**Change in volume per atom and substitution energy of indium-doped crystals**

For 8 indium-doped crystals, the table gives change in volume per atom and substitution energy as calculated with r2SCAN+D3(BJ) in the unnamed code.

| crystal | crystal structure | defect | change in volume (%) | substitution energy (eV) |
|---|---|---|---|---|
| GeSe2 | I-42d | In-doped, cell of 48 atoms | -0.32 | 0.218 |
| Ta2Sn3Se10 | C2/m | In-doped, cell of 30 atoms | 0.16 | -0.091 |
| Cd4TeS3 | R-3m | In-doped, cell of 32 atoms | 0.58 | 0.050 |
| KHgAs | P6_3/mmc | In-doped, cell of 24 atoms | 1.01 | 0.256 |
| MgSnAsP | I2_12_12_1 | In-doped, cell of 40 atoms | 1.08 | 1.636 |
| BaMgAgGe2 | I-4m2 | In-doped, cell of 45 atoms | 1.08 | 0.360 |
| NbS2 | P6_3/mmc | In-doped, cell of 24 atoms | 2.74 | 3.750 |
| TiTe2 | CdI2 type | In-doped, cell of 27 atoms | 2.79 | 2.323 |

The substitution energy mostly rises with the change in volume per atom: a larger change in volume per atom tends to mean a higher substitution energy. Compare In-doped Ta2Sn3Se10 with In-doped GeSe2: change in volume per atom 0.16 % against -0.32 %, substitution energy -0.091 eV against 0.218 eV. The change in volume per atom of In-doped Ta2Sn3Se10 is larger, and still its substitution energy is lower. In-doped NbS2 has the highest substitution energy, 3.750 eV, and In-doped Ta2Sn3Se10 the lowest, -0.091 eV.